Using VASP 6.6.1 at the PBEsol level, we computed the maximum gap near the Fermi level and defect formation energy of 9 point defects in crystals that contain silicon. The table collects these results.

```
crystal    crystal structure                                                              defect  max. gap near the Fermi level (eV)  defect formation energy (eV)
Si                   diamond                                    H interstitial, cell of 33 atoms                                 0.2                         1.400
Si4SnC5                I-4m2                                   Sn interstitial, cell of 51 atoms                                 0.3                        10.807
HfSiC2                    Cm                          Hf vacancy (site 1 of 4), cell of 31 atoms                                 0.4                         5.011
Si2Ge                     Cm                   Ge-on-Si antisite (site 3 of 5), cell of 36 atoms                                 0.4                         0.033
SiC                     Imm2  C vacancy, −3% biaxial strain in the (110) plane, cell of 31 atoms                                 1.0                         4.056
ZrHfSi2O8                I-4                           O vacancy (site 1 of 2), cell of 23 atoms                                 2.3                         5.825
HfTiSi2O8                 P3                           O vacancy (site 4 of 4), cell of 35 atoms                                 2.6                         5.698
Si3Ge3N8                  C2                   Ge-on-Si antisite (site 2 of 2), cell of 28 atoms                                 2.9                         2.296
SiCO4                     P2                           O vacancy (site 3 of 6), cell of 35 atoms                                 3.7                         4.963
```

The defect formation energy does not follow the maximum gap near the Fermi level in any recognisable way in this set. If we take only the 3 crystals that contain oxygen, we find a mean maximum gap near the Fermi level of 2.9 eV, compared with 0.9 eV for all others. The maximum gap near the Fermi level is largest for the O vacancy in SiCO4, at 3.7 eV, and smallest for the H interstitial in Si, at 0.2 eV. We treat the defects as neutral, and the defect energies are given for exchange of atoms with the pure elements.